This memo covers 10 crystals that contain arsenic. Their densities were calculated with CP2K 2026.2 using LDA, and the results are tabulated below. Mean atomic mass is included for reference. It is set by the formula and is not a calculated quantity.

| crystal | structure | density (g/cm³) | mean atomic mass (u) |
|---|---|---|---|
| AlGa3Bi3As | Pmm2 | 6.87 | 117 |
| Sb4As3I3 | C2/m | 6.19 | 109 |
| LaSb2As3 | P-6m2 | 6.64 | 101 |
| In4SbAs2P | R3m | 5.57 | 95 |
| Ga4Sb3As | P3m1 | 5.66 | 90 |
| In4As3P | Pc | 5.51 | 89 |
| Ga5In3As8 | Amm2 | 5.55 | 81 |
| AlGaIn2As2P2 | Pmm2 | 4.76 | 67 |
| Al4As3P | Pmm2 | 3.48 | 45 |
| B2AsP | P-4m2 | 4.33 | 32 |

Of the crystals listed, AlGa3Bi3As has the highest density (6.87 g/cm³) and Al4As3P the lowest (3.48 g/cm³). The data suggest that the density is generally higher for crystals with a higher mean atomic mass. Compare Sb4As3I3 with LaSb2As3: mean atomic mass 109 u against 101 u, density 6.19 g/cm³ against 6.64 g/cm³. Here the higher mean atomic mass comes with a lower density, contrary to the tendency. Sb4As3I3 is the less dense of the two despite its heavier atoms, because they take up more room: 29.3 Å³ per atom against 25.3 Å³ for LaSb2As3. Splitting the table, the 5 crystals that contain phosphorus give a mean density of 4.73 g/cm³ and the others 6.18 g/cm³.